Calculated elastic constant C12 and minimum optical phonon frequency of crystals of two elements

Calculations with PBE in GPAW were carried out for 11 crystals of two elements, and the resulting elastic constant C12 and minimum optical phonon frequency are collected below.

```
crystal	structure	C12 (GPa)	min. optical phonon at Γ (cm⁻¹)
WO2	rutile	318	143
TaFe3	Fm-3m	174	202
GaFe3	Fm-3m	157	189
Fe2Ni	antifluorite	126	189
TaAl3	I4/mmm	97	156
FeSe	NiAs type	59	91
BaO2	I4/mmm	55	134
MgS	wurtzite	47	89
Li5Bi	R32	34	101
CuI	wurtzite	31	36
SiSe2	I-42d	-1	62
```

For TaFe3, a minimum optical phonon frequency of 202 cm⁻¹ is obtained, the highest in the table. The lowest, 36 cm⁻¹, is obtained for CuI. On the whole, the elastic constant C12 is higher where the minimum optical phonon frequency is higher, although the tendency is not strict. One departure from this is found for Fe2Ni compared with WO2. The minimum optical phonon frequency is higher for Fe2Ni (189 cm⁻¹ against 143 cm⁻¹), but the elastic constant C12 is lower (126 GPa against 318 GPa). Among the 4 crystals that contain iron, the minimum optical phonon frequency averages 168 cm⁻¹, against 103 cm⁻¹ among the others.